Table contents: minimum direct gap and elastic constant C12 of 12 crystals of space group P-4m2, from PBEsol calculations performed with VASP.

```
crystal	minimum direct gap (eV)	C12 (GPa)
ZrHfSn2O8	3.27	94
Ca2CdSe2F2	1.97	26
CsRbMgSe2	1.65	24
CaCdO2	1.63	76
Zn4Se3S	1.38	34
Al2Ga3InP6	1.33	32
Al2AsP	1.32	34
Al3InSb4	0.92	23
Al3CuP2Se2	0.90	38
GaIn3P4	0.70	31
Al2Ga2Sb3As	0.54	22
Zn2SeO	0.38	70
```

The elastic constant C12 ranges from 22 GPa for Al2Ga2Sb3As to 94 GPa for ZrHfSn2O8. The data give no consistent trend linking elastic constant C12 to minimum direct gap. CsRbMgSe2 and CaCdO2 have nearly equal minimum direct gap (1.65 eV and 1.63 eV) but clearly different elastic constant C12 (24 GPa and 76 GPa).